**Table of computed mean nearest-neighbour distance, formation energy and extinction coefficient at 193 nm for crystals that contain ruthenium**

We compute the mean nearest-neighbour distance, formation energy and extinction coefficient at 193 nm of 8 crystals that contain ruthenium with r2SCAN, using VASP, and collect the results in the table below.

| crystal | mean nearest-neighbour distance (Å) | formation energy (eV/atom) | extinction coefficient at 193 nm |
|---|---|---|---|
| Al8Pt7Ru (Pm-3m) | 2.635 | -0.985 | 1.596 |
| Al8Pt5Ru3 (Pm-3m) | 2.610 | -0.979 | 1.383 |
| AlRu (CsCl type) | 2.585 | -0.728 | 0.858 |
| Al8Pt3Ru5 (Pm-3m) | 2.563 | -0.977 | 1.431 |
| RuSi2 (P4/mmm) | 2.377 | -0.403 | 2.638 |
| FeRuSi4 (P4/mmm) | 2.356 | -0.265 | 2.881 |
| FeRuSi4 (Pmma) | 2.335 | -0.287 | 2.827 |
| TaRuPb2O6 (P4/mmm) | 2.128 | -1.848 | 1.836 |

The extinction coefficient at 193 nm and the mean nearest-neighbour distance run in opposite directions: where the extinction coefficient at 193 nm is higher, the mean nearest-neighbour distance is usually smaller. The trend does not hold for Al8Pt7Ru and AlRu. Although the extinction coefficient at 193 nm of Al8Pt7Ru is higher (1.596 against 0.858), its mean nearest-neighbour distance is larger (2.635 Å against 2.585 Å).

The extinction coefficient at 193 nm ranges from 0.858 for AlRu to 2.881 for FeRuSi4 (P4/mmm). We split the table into the 3 crystals that contain silicon and the others. Their mean extinction coefficient at 193 nm is 2.782 and 1.421, respectively.